**Formation energy and volume per atom for a set of crystals of space group P3m1 that contain sulfur**

This table holds calculated formation energy and volume per atom for 7 crystals of space group P3m1 that contain sulfur. The method is MACE-MPA-0+D3(BJ), the program MACE 0.3.16.

```
crystal     formation energy (eV/atom)  volume per atom (Å³)
GaTlSeS                        -0.3646                 26.25
Sn3Se2S4                       -0.4952                 23.52
In4Se3S                        -0.5236                 29.48
AlGaSeS                        -0.7160                 23.31
Mg2Cd4SeS5                     -0.9258                 24.85
Mg2Zn3HgS6                     -0.9468                 21.48
MgZn2S3                        -1.0694                 20.47
```

The formation energy mostly rises with the volume per atom: a larger volume per atom tends to mean a higher formation energy. Compare In4Se3S with GaTlSeS: volume per atom 29.48 Å³ against 26.25 Å³, formation energy -0.5236 eV/atom against -0.3646 eV/atom. The volume per atom of In4Se3S is larger, and still its formation energy is lower. At 29.48 Å³, the volume per atom of In4Se3S is the largest in the table. At 20.47 Å³, that of MgZn2S3 is the smallest. For the 3 crystals that contain magnesium, the mean volume per atom is 22.27 Å³. For the rest it is 25.64 Å³.